## Volume per atom, degree of spin polarisation near the Fermi level and net spin moment per atom for a set of crystals that contain copper

The following table covers 10 crystals that contain copper. The volume per atom, degree of spin polarisation near the Fermi level and net spin moment per atom given there were calculated in VASP 6.6.1 with PBEsol.

```
crystal            volume per atom (Å³)  degree of spin polarisation (%)  net moment per atom (μB)
CuRh (CsCl type)                 12.594                               19                       0.4
MnCrInCu (P4mm)                  14.998                               33                       1.7
CoCu (P-3m1)                     10.866                               44                       0.8
Co5Cu (P2/m)                     10.527                               70                       1.3
Co5NiCu2 (P4/mmm)                10.628                               72                       1.1
Co2NiCu (Cmmm)                   10.620                               72                       0.9
Al3CoCu3 (R3m)                   12.619                               11                       0.1
CoCu2Ag (R3m)                    12.605                               57                       0.4
NiCuIr (P3m1)                    12.238                               13                       0.2
Ni3Cu4 (I4/mmm)                  10.881                               40                       0.1
```

At 14.998 Å³, the volume per atom of MnCrInCu is the largest in the table. That of Co5Cu, at 10.527 Å³, is the smallest. Crystals with a higher degree of spin polarisation near the Fermi level tend, on the whole, to have a smaller volume per atom. An exception can be seen in MnCrInCu, whose degree of spin polarisation near the Fermi level (33 %) is higher than that of NiCuIr (13 %), while its volume per atom (14.998 Å³) is larger than that of NiCuIr (12.238 Å³). Of the crystals in the table, 6 contain cobalt. Their mean volume per atom is 11.311 Å³, while that of the others is 12.678 Å³.